For 11 crystals that contain oxygen, I calculated the minimum optical phonon frequency, band gap and mean nearest-neighbour distance with r2SCAN in the unnamed code, and the results are in the table below. Unlike the other columns, the mean atomic mass is simply worked out from the formula.

```
crystal               min. optical phonon at Γ (cm⁻¹)  band gap (eV)  mean atomic mass (u)  mean nearest-neighbour distance (Å)
CaAlNO (Pmc2_1)                                 131.3            2.3                 24.27                                 1.94
Mg2ZrTiO6 (P4/mmm)                             -296.9            1.3                 28.37                                 2.07
SiGe3O8 (Pmmm)                                  148.6            3.2                 31.16                                 1.84
La2Si3N4O3 (P-42_1m)                             76.4            3.3                 38.84                                 1.81
CsCa2Nb3O10 (P4/mmm)                           -129.1            2.1                 40.74                                 2.07
MgTaNbO6 (P-42_1m)                              -66.1            2.8                 43.79                                 1.99
WMoO6 (P4/n)                                   -185.3            1.2                 46.97                                 1.80
K2TaBiO6 (P4/mmm)                              -129.7            0.0                 56.41                                 2.18
WO3 (P-42_1m)                                   -54.2            1.6                 57.96                                 1.78
Ba2ScTaO6 (P4/mmm)                             -100.0            1.5                 59.66                                 2.17
Ba2SnO4 (I4/mmm)                                 90.7            3.5                 65.34                                 2.23
```

Crystals with a higher minimum optical phonon frequency mostly have a larger band gap as well, though not in every case. CaAlNO and La2Si3N4O3 go the other way. The minimum optical phonon frequency is 131.3 cm⁻¹ for CaAlNO and 76.4 cm⁻¹ for La2Si3N4O3, so higher for CaAlNO, but the band gap of CaAlNO is smaller, 2.3 eV against 3.3 eV. CsCa2Nb3O10 and K2TaBiO6 have nearly the same minimum optical phonon frequency (-129.1 cm⁻¹ and -129.7 cm⁻¹), but clearly different values of the band gap: 2.1 eV against 0.0 eV. SiGe3O8 has the highest minimum optical phonon frequency in the table, at 148.6 cm⁻¹, and Mg2ZrTiO6 the lowest, at -296.9 cm⁻¹. In the phonon table, a negative frequency stands for an imaginary one. This means the structure is not stable in this form.